## Table of ionisation energy, band gap and electron affinity for films that contain fluorine

For 12 films that contain fluorine, we calculated the ionisation energy, band gap and electron affinity with PBE in CP2K, and the results are listed in the table. The crystal structures were relaxed beforehand with a different method, PBEsol.

```
crystal	crystal structure	film	ionisation energy (eV)	band gap (eV)	electron affinity (eV)
Na4H3F(110)	P4/mmm	4.7 Å	4.3	3.5	0.8
LiF(110)	rock salt	21.3 Å	7.3	6.3	1.0
CaF2(001)	Pnma	10.4 Å	7.7	6.6	1.0
BaSrI2F2(010)	P2_1/m	6.8 Å	5.6	4.1	1.5
CaHfO2F2(11-20)	R3m	5.5 Å	7.1	4.6	2.5
SnF2(001)	P4_12_12	6.2 Å	5.9	2.9	2.9
BaZnAsF(100)	P4/nmm	4.2 Å	4.0	1.0	3.0
CsReN2F2(001)	C2/c	12.2 Å	5.1	1.7	3.4
GaF3(10-10)	R-3c	4.3 Å	9.9	4.3	5.6
Rb2NiF6(110)	Fm-3m	5.9 Å	7.8	1.9	5.9
Si3GeF(010)	–	13 Å, H-capped, F at the surface	7.0	0.6	6.4
Si2Ge2F(010)	–	13 Å, H-capped, F at the surface	6.9	0.4	6.5
```

The band gap runs from 0.4 eV for Si2Ge2F(010) up to 6.6 eV for CaF2(001). Compare electron affinity and band gap and you find that the larger the electron affinity, the smaller the band gap, in most but not all cases. The tendency does not hold everywhere. Take CaHfO2F2(11-20) and Na4H3F(110): CaHfO2F2(11-20) has the larger electron affinity, 2.5 eV against 0.8 eV, but its band gap of 4.6 eV is larger than the 3.5 eV of Na4H3F(110).